Calculated volume per atom, Poisson's ratio and elastic constant C13 of crystals of space group I-42m

The values in the table below are the volume per atom, Poisson's ratio and elastic constant C13 of 6 crystals of space group I-42m, calculated with LDA using CP2K.

```
crystal,volume per atom (Å³),Poisson's ratio,C13 (GPa)
In4AsP3,25.5,0.294,53.78
GaCd2AgSe4,25.6,0.363,53.31
ZnAl2SiAs4,21.6,0.256,56.59
Al2CuAgTe4,27.9,0.329,47.69
Ga4AsP3,20.3,0.241,60.47
Al4AsP3,20.6,0.264,63.43
```

The Poisson's ratio ranges from 0.241 for Ga4AsP3 up to 0.363 for GaCd2AgSe4. The volume per atom and the Poisson's ratio broadly go together here, so that a larger volume per atom usually comes with a higher Poisson's ratio. Not every pair fits, though. ZnAl2SiAs4 has a volume per atom of 21.6 Å³ and Al4AsP3 one of 20.6 Å³, so ZnAl2SiAs4 is the one with the larger volume per atom, and still its Poisson's ratio of 0.256 is lower than the 0.264 of Al4AsP3. Among the crystals that contain phosphorus, of which there are 3, the mean Poisson's ratio comes to 0.266. The other crystals have a mean of 0.316.

Keep in mind that these calculations say nothing about whether every one of these crystals can be made, and some are known only on paper.